# Minimum optical phonon frequency, volume per atom and maximum zone-centre phonon frequency without LO shift across crystals of space group P3m1

Below you'll find minimum optical phonon frequency, volume per atom and maximum zone-centre phonon frequency without LO shift for 8 crystals of space group P3m1. These are calculated values. I used UPET with PET-MAD-S 1.6.

\begin{tabular}{lrrr}
\hline
crystal & min. optical phonon at Γ (cm⁻¹) & volume per atom (Å³) & max. phonon at Γ, no LO shift (cm⁻¹) \\
\hline
TaCr3CN3 & 138.0 & 8.908 & 721.23 \\
NaPdPtSb & 95.1 & 20.589 & 223.70 \\
MgGeSe2 & 82.3 & 26.382 & 228.46 \\
Si3Ge2Sn3C4 & 31.4 & 16.333 & 868.65 \\
La2Au2GeSn & 31.2 & 25.387 & 177.87 \\
ZrTaAl2 & -30.8 & 18.206 & 379.62 \\
TaNbAs2 & -42.4 & 18.790 & 312.57 \\
AlIn4BN6 & -238.2 & 13.121 & 1199.14 \\
\hline
\end{tabular}

Volume per atom and maximum zone-centre phonon frequency without LO shift tend to go opposite ways. Where the volume per atom is larger, the maximum zone-centre phonon frequency without LO shift is usually lower. Compare MgGeSe2 with NaPdPtSb. MgGeSe2 has a larger volume per atom (26.382 Å³ against 20.589 Å³). Its maximum zone-centre phonon frequency without LO shift, though, is higher: 228.46 cm⁻¹ against 223.70 cm⁻¹. The 3 crystals that contain germanium have a mean volume per atom of 22.701 Å³. The others average 15.923 Å³. Of all these crystals, MgGeSe2 has the largest volume per atom and TaCr3CN3 the smallest. The values are 26.382 Å³ and 8.908 Å³. A minus sign in the phonon table marks an imaginary frequency. Where you see one, the structure is not stable as given.